The table listed the mean nearest-neighbour distance, effective electron mass, minimum direct gap and formation energy of 6 crystals that contain aluminium, calculated with r2SCAN+D3(BJ) in the unnamed code.

```
crystal	structure	mean nearest-neighbour distance (Å)	electron mass (mₑ)	minimum direct gap (eV)	formation energy (eV/atom)
Al2Bi2Te3S3	Pm	2.619	0.3	0.8	-0.51
AlGa3InAs5	R3m	2.457	0.1	0.6	-0.44
Al4Se3S3	P2/m	2.399	0.3	1.2	-1.07
AlInCu2S4	P-3m1	2.215	0.3	1.5	-0.70
AlGa2BP4	Pmm2	2.098	0.3	1.8	0.11
AlAuF4	Cmmm	1.899	0.8	1.2	-2.57
```

No crystal in the table exceeded AlGa2BP4 in minimum direct gap, which came to 1.8 eV, and none fell below AlGa3InAs5, at 0.6 eV. The crystals with the larger minimum direct gap generally had the smaller mean nearest-neighbour distance. Not every crystal followed this tendency. AlInCu2S4, with a minimum direct gap of 1.5 eV, had a larger minimum direct gap than AlAuF4 (1.2 eV), yet its mean nearest-neighbour distance of 2.215 Å was larger than the 1.899 Å of AlAuF4.